Table of densities of states at the Fermi level for crystals that contain carbon

We calculated the densities of states at the Fermi level of 6 crystals that contain carbon with rVV10, using VASP, and list them in the following table. The geometries come from a prior relaxation with PBE. Mean atomic masses follow directly from the formulas and are not calculation results.

| crystal | structure | mean atomic mass (u) | DOS at the Fermi level (states/eV per atom) |
|---|---|---|---|
| Sc2Pb2P2C | P-6m2 | 82.6 | 0.4 |
| TaSiC2 | P-4m2 | 58.3 | 0.5 |
| WSiC2 | P-4m2 | 59.0 | 0.7 |
| VSiC2 | P-4m2 | 25.8 | 0.6 |
| NbSiC2 | P-4m2 | 36.3 | 0.7 |
| Sc2Cd2P2C | P-6m2 | 55.5 | 0.1 |

Compared across the table, density of states at the Fermi level and mean atomic mass follow no evident pattern. Down the group, the density of states at the Fermi level does not change in one direction: VSiC2 0.6 states/eV per atom, NbSiC2 0.7 states/eV per atom, TaSiC2 0.5 states/eV per atom.